This table collects the volume per atom, band gap and formation energy of 11 crystals of space group R3m that contain sulfur. Each value was calculated in Quantum ESPRESSO with LDA.

| crystal | volume per atom (Å³) | band gap (eV) | formation energy (eV/atom) |
|---|---|---|---|
| Cd2Sn2Se3S | 22.90 | 0.0 | -0.461 |
| NiS | 12.83 | 0.0 | -0.576 |
| CdHgSeS | 25.92 | 0.0 | -0.388 |
| ZnHgS2 | 21.43 | 0.3 | -0.530 |
| MgHgS2 | 23.21 | 0.6 | -0.870 |
| BeHgS2 | 18.68 | 0.8 | -0.581 |
| WS2 | 17.04 | 0.8 | -1.026 |
| CdPbS2 | 28.15 | 1.0 | -0.472 |
| Zn5Se2S3 | 19.73 | 1.4 | -0.788 |
| MgZn3CdS5 | 20.21 | 1.6 | -0.951 |
| ZnS | 18.58 | 2.2 | -0.895 |

In general, a larger band gap goes with a lower formation energy, although the trend is not strict. The trend does not hold for CdPbS2 and MgHgS2. Although the band gap of CdPbS2 is larger, at 1.0 eV compared with 0.6 eV, its formation energy is higher: -0.472 eV/atom against -0.870 eV/atom. A mean band gap of 1.4 eV is found for the 4 crystals that contain zinc, compared with 0.5 eV for the rest. Volumes from LDA usually fall slightly short of measured ones, which makes the densities slightly too high.